Here 13 films with (110) faces are set side by side by their minimum direct gap and ionisation energy. Every value was computed with PBE0@PBE using GPAW. The structures themselves were not optimized in this step but had already been relaxed with LDA.

| crystal | crystal structure | film | minimum direct gap (eV) | ionisation energy (eV) |
|---|---|---|---|---|
| IrSbS(110) | Pmn2_1 | 12.1 Å | 1.442 | 5.68 |
| InSb(110) | – | 11 Å, Sb at the surface | 1.859 | 5.13 |
| GaSb(110) | zinc blende | 8.6 Å | 2.331 | 5.14 |
| CsAg2Cl3(110) | – | 8 Å, Ag at the surface | 2.856 | 8.29 |
| BaS(110) | rock salt | 17.8 Å | 3.442 | 4.87 |
| GaN(110) | zinc blende | 7.9 Å | 3.634 | 6.97 |
| SiC(110) | zinc blende | 6.1 Å, H-capped | 4.106 | 6.17 |
| SiS2(110) | I-42d | 13.3 Å | 4.253 | 7.81 |
| CsTl2Cl3(110) | – | 8 Å, Tl at the surface | 4.493 | 7.28 |
| Si4SO7(110) | – | 12 Å, S at the surface | 5.264 | 8.33 |
| Ta2O5(110) | Cmmm | 11.0 Å | 5.535 | 8.08 |
| SiO2(110) | – | 12 Å, O at the surface | 6.667 | 9.59 |
| CaF2(110) | fluorite | 9.4 Å | 8.331 | 8.82 |

As a rule, crystals with a larger minimum direct gap here also have a higher ionisation energy, though the pattern is not without exceptions. Not every crystal follows suit. Although BaS(110) exceeds IrSbS(110) in minimum direct gap, with 3.442 eV against 1.442 eV, its ionisation energy of 4.87 eV is lower than that of IrSbS(110), which is 5.68 eV. A second exception involves SiC(110) and CsAg2Cl3(110): SiC(110) has the larger minimum direct gap, 4.106 eV against 2.856 eV, yet its ionisation energy is lower, at 6.17 eV compared with 8.29 eV for CsAg2Cl3(110). Of all the crystals listed, CaF2(110) has the largest minimum direct gap, namely 8.331 eV, and IrSbS(110) the smallest, namely 1.442 eV.